## Crystals that contain rubidium: volume per atom and density

Table lists 9 crystals that contain rubidium with volume per atom and density, calculated with PBE+D3 in CP2K. The mean atomic mass needs no calculation and is given from the formula.

\begin{tabular}{lrrr}
\hline
crystal & volume per atom (Å³) & mean atomic mass (u) & density (g/cm³) \\
\hline
RbNa3F4 (Imma) & 16.53 & 28.80 & 2.9 \\
RbNa3F4 (Cmmm) & 15.33 & 28.80 & 3.1 \\
RbNa3F4 (Pm-3m) & 16.47 & 28.80 & 2.9 \\
Rb5PH2 (P4/mmm) & 38.47 & 57.54 & 2.5 \\
CsRbCaZnBr6 (F-43m) & 33.36 & 80.33 & 4.0 \\
CsRbBrCl (P4/mmm) & 45.16 & 83.43 & 3.1 \\
RbCuTe (P4/nmm) & 29.35 & 92.20 & 5.2 \\
Rb6BiAs (P4/mmm) & 42.67 & 99.59 & 3.9 \\
RbBi2 (cubic Laves) & 37.70 & 167.81 & 7.4 \\
\hline
\end{tabular}

Range of volume per atom: from 15.33 Å³ for RbNa3F4 (Cmmm) to 45.16 Å³ for CsRbBrCl. Where the volume per atom is larger, the mean atomic mass is mostly higher too. Rb5PH2 vs RbCuTe: the volume per atom of Rb5PH2 is larger (38.47 Å³ vs 29.35 Å³), its mean atomic mass lower (57.54 u vs 92.20 u). Contrary to the trend. Another exception: the volume per atom of CsRbBrCl is larger than that of RbBi2 (45.16 Å³ vs. 37.70 Å³), yet the mean atomic mass of CsRbBrCl is lower (83.43 u vs. 167.81 u). 3 crystals contain sodium. Their mean volume per atom is 16.11 Å³, against 37.78 Å³ for the rest.